The minimum direct gaps given here for 11 crystals that contain germanium were obtained by calculation, using HSEsol as implemented in the unnamed code. Structural relaxation was done beforehand with PBE, and the values here were calculated on those structures. The mean atomic mass in the table is not a result of the calculations. It follows directly from the chemical formula.

```
crystal,structure,minimum direct gap (eV),mean atomic mass (u)
GeO2,C222_1,5.11,34.9
Zr2SiGeO8,Cmm2,4.07,34.3
GeC7,P-43m,3.44,19.6
ZnGeO3,C2/m,3.01,37.2
GeO2,rutile,3.00,34.9
ZnCdGe2O4,Cm,2.24,48.4
ZnCdGeO4,Pmma,2.17,44.9
SiGe,zinc blende,2.07,50.4
Hf3GeO8,P4/mmm,1.21,61.3
Zr2HfGeS8,Pmm2,0.82,57.5
TiGe,zinc blende,0.70,60.2
```

The minimum direct gap ranges from 0.70 eV for TiGe to 5.11 eV for GeO2 (C222_1). Looking at the mean atomic mass and the minimum direct gap side by side, one tends to fall as the other rises. Compare GeO2 (C222_1) with GeC7. Although GeO2 (C222_1) has the higher mean atomic mass (34.9 u, against 19.6 u for GeC7), its minimum direct gap of 5.11 eV is larger than the 3.44 eV of GeC7. The 7 crystals that contain oxygen have a mean minimum direct gap of 2.97 eV, and the others one of 1.76 eV.